**Crystals of three elements: band gaps**

This entry holds the band gaps of 8 crystals of three elements, as calculated with B3LYP in the unnamed plane-wave code. Before these calculations, all structures were relaxed with rVV10. The mean atomic mass column comes from the formulas, not from the calculations.

| crystal | structure | band gap (eV) | mean atomic mass (u) |
|---|---|---|---|
| GeBi2Te4 | R-3m | 1.3 | 143.0 |
| GeSb2Te4 | R-3m | 1.0 | 118.1 |
| WMoSe4 | P-6m2 | 1.8 | 99.3 |
| Sc2GeTe4 | R-3m | 1.8 | 96.1 |
| WMoS4 | P-6m2 | 1.8 | 68.0 |
| GeSn3O4 | Cm | 2.7 | 61.6 |
| MnZnCl4 | C2/m | 4.4 | 43.7 |
| V2MoO8 | Cm | 2.5 | 29.6 |

Broadly, a larger band gap comes with a lower mean atomic mass in this table, although the pattern is not strict. The tendency does not hold for GeBi2Te4 and GeSb2Te4. Although GeBi2Te4 has the larger band gap, 1.3 eV compared with 1.0 eV, its mean atomic mass of 143.0 u is higher than the 118.1 u of GeSb2Te4. The 3 crystals that contain tellurium have a mean band gap of 1.4 eV, the others one of 2.6 eV. The band gap is largest for MnZnCl4, with 4.4 eV, and smallest for GeSb2Te4, with 1.0 eV.